# Point defects in crystals that contain phosphorus: maximum shift of a host atom and outward shift of the neighbours

Calculated values (LDA, SIESTA) of the maximum shift of a host atom and outward shift of the neighbours are listed for 7 point defects in crystals that contain phosphorus.

| crystal | crystal structure | defect | max. shift of a host atom (Å) | mean outward shift of neighbours (Å) |
|---|---|---|---|---|
| LiZnPS4 | I-4 | Zn-on-P antisite, cell of 35 atoms | 0.24 | 0.206 |
| InP | rock salt | In-on-P antisite, cell of 32 atoms | 0.17 | 0.168 |
| Cd2AsPSe6 | – | Se-on-Cd antisite (site 2 of 2), sheet, cell of 30 atoms | 0.65 | 0.097 |
| AlIn2SbP2 | P-3m1 | Al vacancy, cell of 23 atoms | 0.10 | 0.095 |
| AsPTe3 | – | P vacancy, sheet, cell of 29 atoms | 0.28 | 0.014 |
| Al4In2P5N | Cm | P-on-Al antisite (site 3 of 4), cell of 24 atoms | 0.12 | -0.043 |
| Ga3In2As2P3 | Cm | P vacancy (next to 1 Ga and 3 In), cell of 29 atoms | 0.46 | -0.292 |

The largest maximum shift of a host atom belongs to the Se-on-Cd antisite in Cd2AsPSe6, at 0.65 Å. The smallest belongs to the Al vacancy in AlIn2SbP2, at 0.10 Å. In this table, outward shift of the neighbours and maximum shift of a host atom show no clear relation. Of the crystals, 3 contain arsenic. Their mean maximum shift of a host atom is 0.46 Å, against 0.16 Å for the others.